A table of Debye temperature and formation energy for crystals of space group C2/m that contain oxygen

For 15 crystals of space group C2/m that contain oxygen, the Debye temperature and formation energy were calculated with MACE-MPA-0+D3(BJ) in MACE 0.3.16, and the table gathers the results.

\begin{tabular}{lrr}
\hline
crystal & elastic Debye temperature (K) & formation energy (eV/atom) \\
\hline
La2LuAlO6 & 424.10 & -3.6568 \\
LiNbSO & 489.22 & -1.8118 \\
ScZn2Al2InO8 & 579.87 & -2.5574 \\
Ca2TiPtO6 & 543.23 & -2.5567 \\
Ce3HfO8 & 415.42 & -3.6673 \\
Zn2AlGaIn2O8 & 504.38 & -2.0206 \\
LaMg2TaO6 & 396.54 & -3.0587 \\
MgZn4O5 & 551.60 & -1.7818 \\
Sc2InCu3O6 & 383.35 & -2.0721 \\
YAl2Cu3O6 & 511.71 & -2.2540 \\
Mg4ZnO5 & 788.75 & -2.6770 \\
MgZn6O7 & 537.51 & -1.6963 \\
Al4GeO8 & 761.68 & -2.9234 \\
MgSiO3 & 683.00 & -2.8358 \\
TaPb2BiO6 & 267.51 & -1.9507 \\
\hline
\end{tabular}

Of all the crystals listed, MgZn6O7 has the highest formation energy (-1.6963 eV/atom) and Ce3HfO8 the lowest formation energy (-3.6673 eV/atom). No clear link between formation energy and Debye temperature emerges from these rows.